Crystals that contain palladium and their maximum atomic spin moment and degree of spin polarisation near the Fermi level

The table we put together listed the maximum atomic spin moment and degree of spin polarisation near the Fermi level of 14 crystals that contain palladium, all calculated with LDA in GPAW 26.7.0.

| crystal | structure | max. spin moment of an atom (μB) | degree of spin polarisation (%) |
|---|---|---|---|
| FePd | CsCl type | 2.86 | 87.22 |
| Co3Pd3Sn2 | R3m | 1.62 | 56.56 |
| Fe3Pd | Cu3Au type | 1.78 | 33.08 |
| CoPd | P-3m1 | 1.77 | 49.08 |
| Ni3Pd | Pmm2 | 0.72 | 80.36 |
| Mn2FePd3 | Cmmm | 3.25 | 20.33 |
| CoPd | R-3m | 1.83 | 72.76 |
| Mn2AuPd | Heusler | 3.60 | 54.05 |
| MnPdSb | half-Heusler | 3.64 | 91.98 |
| FePd3 | Cu3Au type | 3.07 | 50.19 |
| CoPd | Pmma | 1.83 | 76.04 |
| MnAlPd2 | Heusler | 3.47 | 22.82 |
| FePd | P4/mmm | 2.73 | 53.27 |
| MnPdGe | P-62m | 3.08 | 33.72 |

The degrees of spin polarisation near the Fermi level and maximum atomic spin moments in the table did not line up in any clear way. Fe3Pd had a degree of spin polarisation near the Fermi level of 33.08 % and MnPdGe one of 33.72 %, nearly equal, yet the maximum atomic spin moment of Fe3Pd was 1.78 μB and that of MnPdGe was 3.08 μB.